Calculations with r2SCAN+D4 in VASP 6.6.1 were carried out for 11 single layers. The table lists the resulting mean nearest-neighbour distance, electron affinity, band gap and ionisation energy.

| crystal | mean nearest-neighbour distance (Å) | electron affinity (eV) | band gap (eV) | ionisation energy (eV) |
|---|---|---|---|---|
| Cs2O | 2.8551 | 0.772 | 0.9 | 1.7 |
| Na2O | 2.2785 | 1.280 | 1.3 | 2.6 |
| GaP | 2.2382 | 3.545 | 2.0 | 5.5 |
| InTe | 2.8168 | 3.726 | 1.9 | 5.7 |
| Sb2Te3 | 3.0286 | 4.178 | 0.9 | 5.1 |
| InS | 2.5222 | 4.326 | 2.3 | 6.6 |
| Sb2AsPS8 | 2.1560 | 4.612 | 1.2 | 5.8 |
| GaAs | 2.3267 | 4.678 | 0.7 | 5.4 |
| Sb2Se3 | 2.8276 | 4.804 | 0.8 | 5.6 |
| SiS2 | 2.3016 | 4.936 | 1.8 | 6.7 |
| Sb2S3 | 2.7022 | 5.025 | 0.9 | 6.0 |

The upper end of the electron affinity range was 5.025 eV, for Sb2S3. The lower end was 0.772 eV, for Cs2O. As a rule, where the electron affinity was larger, the ionisation energy was higher too. Against the tendency, GaAs shows a larger electron affinity than InTe (4.678 eV vs. 3.726 eV), while its ionisation energy is lower (5.4 eV vs. 5.7 eV). The tendency likewise did not hold for Sb2Se3 and InS. The electron affinity of Sb2Se3 was larger at 4.804 eV, compared with 4.326 eV for InS, while its ionisation energy was lower, at 5.6 eV compared with 6.6 eV. The 4 crystals that contain sulfur had a mean electron affinity of 4.725 eV, the others one of 3.283 eV.